This table reports calculated effective electron mass and band gap for 10 crystals of space group Imm2. The calculations were made with PBEsol in VASP 6.6.1.

\begin{tabular}{lrr}
\hline
crystal & electron mass (mₑ) & band gap (eV) \\
\hline
Cd3Se2S & 0.07 & 0.60 \\
Mg3ZnF8 & 0.54 & 5.23 \\
SiSnC2O8 & 0.41 & 2.23 \\
MgSc2SnO6 & 0.40 & 1.54 \\
ZrHfSnPbO6 & 0.32 & 1.50 \\
Sr6GeCO2 & 0.23 & 0.67 \\
MgZn2SeS2 & 0.17 & 2.00 \\
HfSi2SnO8 & 0.33 & 2.85 \\
Hf2SiPbO8 & 0.28 & 1.03 \\
AlGa2In2N5 & 0.12 & 0.88 \\
\hline
\end{tabular}

The table shows a general trend of larger band gaps in crystals with larger effective electron masses. ZrHfSnPbO6 does not fit this tendency: its effective electron mass is larger than that of MgZn2SeS2 (0.32 mₑ against 0.17 mₑ), yet its band gap is smaller (1.50 eV against 2.00 eV). At 0.54 mₑ, the effective electron mass of Mg3ZnF8 is the largest in the set. The smallest effective electron mass belongs to Cd3Se2S, with 0.07 mₑ.